# Change in volume per atom and distance to the site's neighbours of point defects in crystals that contain niobium

This table brings together 10 point defects in crystals that contain niobium and their change in volume per atom and distance to the site's neighbours. The numbers come from PBE calculations run in Quantum ESPRESSO 7.5.

| crystal | crystal structure | defect | change in volume (%) | mean distance to neighbours (Å) |
|---|---|---|---|---|
| TaNbO5 | Pmm2 | Hf-doped, cell of 28 atoms | 1.23 | 2.06 |
| Ta2Nb3N5 | Amm2 | 20% C | 0.96 | 2.24 |
| Y2TaNbO8 | C2 | Zr-doped, cell of 24 atoms | -2.66 | 2.26 |
| NbVCN | P3m1 | 11.1% Pb | 2.60 | 2.40 |
| TaNbP2 | Imm2 | 16.7% Si | 1.05 | 2.58 |
| NbAs | I4_1md | 25% Mo | -2.18 | 2.61 |
| NbV2WSi8 | Pmmm | Ti-doped, cell of 24 atoms | 1.27 | 2.63 |
| Nb3S4 | P6_3/m | Cl-doped, cell of 28 atoms | 1.13 | 2.70 |
| Nb | bcc | 6.25% V | -1.66 | 2.82 |
| TaNbAl10 | P312 | 10% Sn | 4.64 | 2.94 |

No crystal here goes above the distance to the site's neighbours of TaNbAl10 with 10% Sn, which is 2.94 Å, or below that of Hf-doped TaNbO5, which is 2.06 Å. We looked for a connection between the distance to the site's neighbours and the change in volume per atom in these data, but there is no clear one.